### Calculated ionisation energy and band gap for films with (11-20) faces

This table contains calculated values of the ionisation energy and band gap for 12 films with (11-20) faces. The calculations were made with PBEsol+D3(BJ) in GPAW. Structures relaxed beforehand with PBE were used.

| crystal | crystal structure | film | ionisation energy (eV) | band gap (eV) |
|---|---|---|---|---|
| Cd3TeSeS(11-20) | P3m1 | 8.8 Å | 5.637 | 1.289 |
| HgZnTe2(11-20) | R3m | 6.8 Å | 5.144 | 1.078 |
| Zn2SeS(11-20) | P3m1 | 9.9 Å | 5.955 | 2.050 |
| GaAlN2(11-20) | P3m1 | 4.8 Å | 5.518 | 1.546 |
| AlP(11-20) | wurtzite | 7.8 Å | 5.875 | 1.856 |
| ZnSiN2(11-20) | R3m | 9.2 Å | 5.472 | 1.123 |
| In2AsP(11-20) | R3m | 6.4 Å | 5.102 | 0.571 |
| Ca2NF(11-20) | R-3m | 7.1 Å | 2.924 | 0.968 |
| GaInSbAs(11-20) | R3m | 6.6 Å | 4.833 | 0.335 |
| Sb(11-20) | R-3m | 6.6 Å | 4.624 | 0.331 |
| Ga2InSb2As(11-20) | P3m1 | 8.8 Å | 4.756 | 0.740 |
| CaAl2Ge2(11-20) | P-3m1 | 4.2 Å | 4.414 | 0.797 |

Crystals with a larger band gap tend to have a higher ionisation energy as well. This does not hold for Ca2NF(11-20) and GaInSbAs(11-20). The band gap of Ca2NF(11-20) is larger, 0.968 eV against 0.335 eV, while its ionisation energy is lower, 2.924 eV against 4.833 eV. The highest ionisation energy in the table is found for Zn2SeS(11-20) (5.955 eV), the lowest for Ca2NF(11-20) (2.924 eV).